Worked example: density of states near the Fermi level and surface energy of films with (101) faces that contain silicon

Using VASP 6.6.1 with PBE, density of states near the Fermi level and surface energy were computed for 8 films with (101) faces that contain silicon, and these values make up the table below.

| crystal | crystal structure | film | DOS within 0.2 eV of the Fermi level (states/eV per atom) | surface energy (J/m²) |
|---|---|---|---|---|
| Pt2Si(101) | I4/mmm | 9.8 Å | 0.3 | 1.238 |
| CoNiSi4(101) | P4/mmm | 9.3 Å | 0.2 | 1.271 |
| Co2NiSi6(101) | I4/mmm | 14.8 Å | 0.4 | 1.564 |
| LaMn2Si2(101) | I4/mmm | 3.8 Å | 0.8 | 1.706 |
| LaRu2Si2(101) | I4/mmm | 11.7 Å | 0.6 | 1.962 |
| TaSi2(101) | I4/mmm | 9.1 Å | 0.5 | 2.071 |
| TiV4Si3(101) | I4/mcm | 6.3 Å | 1.0 | 2.088 |
| WSi2(101) | I4/mmm | 6.0 Å | 0.7 | 2.190 |

Next, set surface energy against density of states near the Fermi level. On the whole, the crystals with a higher surface energy are those with a higher density of states near the Fermi level. Compare TaSi2(101) with LaMn2Si2(101). With 2.071 J/m² against 1.706 J/m², TaSi2(101) has the higher surface energy, and still its density of states near the Fermi level is lower: 0.5 states/eV per atom against 0.8 states/eV per atom.